## Computed formation energy, density and net spin moment per atom across crystals that contain cobalt

Using VASP with PBE, we calculated the formation energy, density and net spin moment per atom of 9 crystals that contain cobalt. The results are tabulated here.

| crystal | structure | formation energy (eV/atom) | density (g/cm³) | net moment per atom (μB) |
|---|---|---|---|---|
| Al7Co2Cu3Ru2 | P4mm | -0.45 | 6.4 | 0.017 |
| Al4CoNi2Pt | P4mm | -0.71 | 7.9 | 0.055 |
| Fe7Co | Cmmm | 0.00 | 8.2 | 2.242 |
| Ga2FeCo | Pmc2_1 | -0.10 | 8.2 | 0.680 |
| Co10B4TeC | I422 | -0.05 | 8.5 | 0.227 |
| Co3InN | Pm-3m | -0.05 | 8.9 | 0.571 |
| MnCoBi3Sb | Pm | 0.12 | 9.9 | 0.452 |
| Co4Ni8PdPt | P2/m | 0.05 | 10.2 | 0.902 |
| CoRh | Imma | 0.08 | 10.5 | 1.107 |

Formation energies range from -0.71 eV/atom for Al4CoNi2Pt to 0.12 eV/atom for MnCoBi3Sb. In general, formation energy and density rise together in this set. For Fe7Co and Co10B4TeC, the trend is reversed: 0.00 eV/atom against -0.05 eV/atom in formation energy, but 8.2 g/cm³ against 8.5 g/cm³ in density, so the density of Fe7Co is lower. With PBE, calculated volumes tend to be slightly too large, which makes densities slightly too low.